The table below gives calculated band gaps for 6 crystals of space group P2_1, obtained with PBEsol as implemented in GPAW 26.7.0. All structures were relaxed with LDA in an earlier step, and were not relaxed again for these calculations. Mean atomic mass depends only on the formula, so it is listed as given rather than computed. As is usual for PBEsol, the calculated band gaps here are likely to be smaller than measured values.

| crystal | mean atomic mass (u) | band gap (eV) |
|---|---|---|
| Pt2SiGe | 122.7 | 0.0 |
| Ni2SiGe | 54.5 | 0.0 |
| ZrNbO4 | 41.4 | 0.0 |
| ZrTiO4 | 33.8 | 2.6 |
| Zn2SiGeN4 | 35.9 | 2.8 |
| SiGeN2O | 28.9 | 4.1 |

Sorting the table by band gap shows that the mean atomic mass is mostly lower where the band gap is larger, though not in every case. Zn2SiGeN4 and ZrTiO4 go against this tendency. The band gap of Zn2SiGeN4 is larger (2.8 eV compared with 2.6 eV), but its mean atomic mass, at 35.9 u, is higher than the 33.8 u of ZrTiO4.